# Point defects in crystals that contain cobalt and their density of states near the Fermi level and substitution energy

In this section I turn to 14 point defects in crystals that contain cobalt. Their density of states near the Fermi level and substitution energy, as listed below, come from calculations with PBEsol that I carried out in Quantum ESPRESSO.

| crystal | crystal structure | defect | DOS within 0.4 eV of the Fermi level (states/eV per atom) | substitution energy (eV) |
|---|---|---|---|---|
| ScZrCo4 | F-43m | Pd-doped, cell of 24 atoms | 1.2 | -0.087 |
| YCo4B | P6/mmm | Hf-doped, cell of 36 atoms | 1.1 | -0.132 |
| VCoSb | half-Heusler | Mo-doped, cell of 24 atoms | 1.0 | 1.026 |
| CoCu | NiAs type | Pd-doped, cell of 36 atoms | 1.0 | -0.093 |
| TaAlCoRu | P4mm | Au-doped, cell of 32 atoms | 0.7 | 1.421 |
| Co9S8 | Fm-3m | Ga-doped, cell of 34 atoms | 0.5 | 2.002 |
| CoNiSn4 | P4/mmm | Fe-doped, cell of 24 atoms | 0.5 | 0.841 |
| YCo2B2 | I4/mmm | Mn-doped, cell of 25 atoms | 0.4 | 0.664 |
| MnBe2Co | Heusler | Al-doped, cell of 32 atoms | 0.4 | 0.639 |
| CoSi2 | I4/mmm | Zn-doped, +1% biaxial strain in the (001) plane, cell of 24 atoms | 0.4 | 1.387 |
| Al2CoAg | P4/mmm | Au-doped, −3% biaxial strain in the (001) plane, cell of 32 atoms | 0.4 | -0.479 |
| Co3PdSi3Ge | R3 | Pb-doped, cell of 32 atoms | 0.4 | 2.398 |
| Co3NiSi3Ge | R3 | Cu-doped, cell of 32 atoms | 0.3 | -0.064 |
| CoNi3Si8 | Pmmm | Mn-doped, cell of 24 atoms | 0.3 | 0.338 |

Between substitution energy and density of states near the Fermi level the table shows no evident connection. No crystal in the table exceeds Pb-doped Co3PdSi3Ge in substitution energy (2.398 eV), and none falls below Au-doped Al2CoAg (-0.479 eV).